Comparison of elastic constant C13 and density of states near the Fermi level across crystals of two elements

The table below lists the elastic constant C13 and density of states near the Fermi level of 8 crystals of two elements, all calculated with r2SCAN+D3(BJ) in VASP.

\begin{tabular}{lrrr}
\hline
crystal & structure & C13 (GPa) & DOS within 0.2 eV of the Fermi level (states/eV per atom) \\
\hline
YI & P-3m1 & 9 & 1.45 \\
NbTe2 & P6\_3/mmc & 12 & 0.98 \\
SnTe2 & R-3m & 20 & 0.53 \\
TaS2 & CdI2 type & 12 & 0.50 \\
NiSe2 & P6\_3mc & 29 & 0.42 \\
TiTe2 & CdI2 type & 16 & 0.42 \\
ZrTe2 & CdI2 type & 10 & 0.22 \\
HfTe2 & CdI2 type & 8 & 0.16 \\
\hline
\end{tabular}

- The elastic constant C13 is highest for NiSe2 and lowest for HfTe2, at 29 GPa and 8 GPa respectively.
- Knowing the density of states near the Fermi level of a crystal in this table tells one little about its elastic constant C13.
- The elastic constant C13 decreases step by step along TiTe2 16 GPa, ZrTe2 10 GPa, HfTe2 8 GPa, in which one element is replaced by the one below it in the same group.